### Calculated outward shift of the neighbours and maximum shift of a host atom of point defects in crystals that contain arsenic

The outward shift of the neighbours and maximum shift of a host atom of 6 point defects in crystals that contain arsenic in this table come from PET-OMat-S calculations in UPET.

```
crystal     crystal structure                                                defect  mean outward shift of neighbours (Å)  max. shift of a host atom (Å)
Zr2As3Se                 P4mm                   As-on-Se antisite, cell of 24 atoms                                -0.027                          0.035
Ti4As3                  I-43d                          Ti vacancy, cell of 27 atoms                                -0.026                          0.075
Ga5As3P2                  R3m      Ga-on-P antisite (site 2 of 2), cell of 30 atoms                                 0.065                          0.080
Be2SiGeAs4                I-4     Ge-on-Be antisite (site 2 of 2), cell of 32 atoms                                 0.204                          0.204
Al4Sb3As                I-42m                   Sb-on-Al antisite, cell of 32 atoms                                 0.257                          0.365
AlInAs2                   R3m  As vacancy (next to 1 Al and 3 In), cell of 27 atoms                                -0.213                          0.449
```

Here the outward shift of the neighbours says little about the maximum shift of a host atom. The outward shift of the neighbours is largest for the Sb-on-Al antisite in Al4Sb3As, at 0.257 Å, and smallest for the As vacancy in AlInAs2, at -0.213 Å.